Crystals of space group C2: formation energy, volume per atom and band gap

Below are the formation energy, volume per atom and band gap of 13 crystals of space group C2, each obtained from a PBE calculation in VASP 6.6.1.

```
crystal,formation energy (eV/atom),volume per atom (Å³),band gap (eV)
Li2TaNbO6,-2.6278,12.5,3.813
Na2HfWO6,-2.5082,14.1,3.496
TiCdSi2O7,-2.5463,11.8,2.860
Na4SiCO6,-1.9038,13.2,2.850
Li2HfMoO6,-2.4821,12.6,2.650
ZnHg2S3,-0.2909,25.3,1.585
WSi3O8,-2.4266,16.8,1.238
Si2Te3S,-0.1698,32.5,1.234
Ag6TeSI2,-0.1268,26.9,0.379
Hf4NbAlC6,-0.6605,12.0,0.000
TiVSi3Ge,-0.4273,13.9,0.000
Sn3Pb2C5,1.0210,17.5,0.000
ScTaGa2Si2,-0.2659,16.6,0.000
```

In most cases, the band gap is smaller where the formation energy is higher. Si2Te3S has a higher formation energy than Hf4NbAlC6 (−0.1698 eV/atom against −0.6605 eV/atom). Its band gap is nevertheless larger: 1.234 eV against 0.000 eV. Likewise, Ag6TeSI2 has a higher formation energy than TiVSi3Ge (−0.1268 eV/atom, −0.4273 eV/atom), and still its band gap of 0.379 eV is larger than the 0.000 eV found for TiVSi3Ge. Of the listed crystals, 6 contain oxygen. Their mean band gap is 2.818 eV, against 0.457 eV for the remainder.